Calculations with UPET at the PET-MAD-S 1.6+D3(BJ) level have now been completed for 9 crystals of three elements, and the table gives their lattice thermal conductivity at 300 K and minimum optical phonon frequency.

| crystal | lattice thermal conductivity at 300 K (W/(m K)) | min. optical phonon at Γ (cm⁻¹) |
|---|---|---|
| GaInO3 (P6_3/mmc) | 23.7 | 88.8 |
| AlInO3 (R32) | 10.2 | 160.5 |
| Ga3In2N5 (I-4m2) | 78.9 | 88.3 |
| AlGa2Sb3 (Imm2) | 39.8 | 57.4 |
| BiTeCl (P6_3mc) | 2.4 | 20.2 |
| InCuO2 (P6_3/mmc) | 16.5 | 34.3 |
| MoSeS (P-6m2) | 46.0 | 13.7 |
| AlInAs2 (P-4m2) | 24.9 | 74.8 |
| NaCoO2 (R-3m) | 44.3 | 209.9 |

As far as this table goes, knowing the lattice thermal conductivity at 300 K says little about the minimum optical phonon frequency.